This memo covers 10 crystals of space group P2 that contain oxygen. For each one the table gives Young's modulus and lattice parameter b, as calculated with PBE in VASP.

```json
[
  {"crystal": "Na6BiSbO8", "Young's modulus (GPa)": 100.2, "b (Å)": 6.7374},
  {"crystal": "LuYTa2O8", "Young's modulus (GPa)": 112.4, "b (Å)": 5.5796},
  {"crystal": "ZrHfTiGeO8", "Young's modulus (GPa)": 133.7, "b (Å)": 5.4939},
  {"crystal": "MgZnW2O8", "Young's modulus (GPa)": 141.8, "b (Å)": 5.7804},
  {"crystal": "Sc2TaNbO8", "Young's modulus (GPa)": 180.9, "b (Å)": 5.7553},
  {"crystal": "SiGe2PbO8", "Young's modulus (GPa)": 206.3, "b (Å)": 5.5006},
  {"crystal": "Hf2SiSnO8", "Young's modulus (GPa)": 222.3, "b (Å)": 5.5766},
  {"crystal": "HfSiGe2O8", "Young's modulus (GPa)": 226.5, "b (Å)": 5.3177},
  {"crystal": "HfSiGeSnO8", "Young's modulus (GPa)": 247.8, "b (Å)": 5.5261},
  {"crystal": "SiGe2SnO8", "Young's modulus (GPa)": 284.8, "b (Å)": 5.4269}
]
```

The largest lattice parameter b in the table belongs to Na6BiSbO8, at 6.7374 Å, and the smallest to HfSiGe2O8, at 5.3177 Å. Sorting by Young's modulus mostly sorts by lattice parameter b in reverse: crystals with a higher Young's modulus generally show a smaller lattice parameter b. Compare Hf2SiSnO8 with ZrHfTiGeO8: Hf2SiSnO8 has the higher Young's modulus, 222.3 GPa against 133.7 GPa, and still its lattice parameter b is larger, 5.5766 Å against 5.4939 Å. Averaged over the 5 crystals that contain germanium, the lattice parameter b is 5.4530 Å. The others average 5.8859 Å.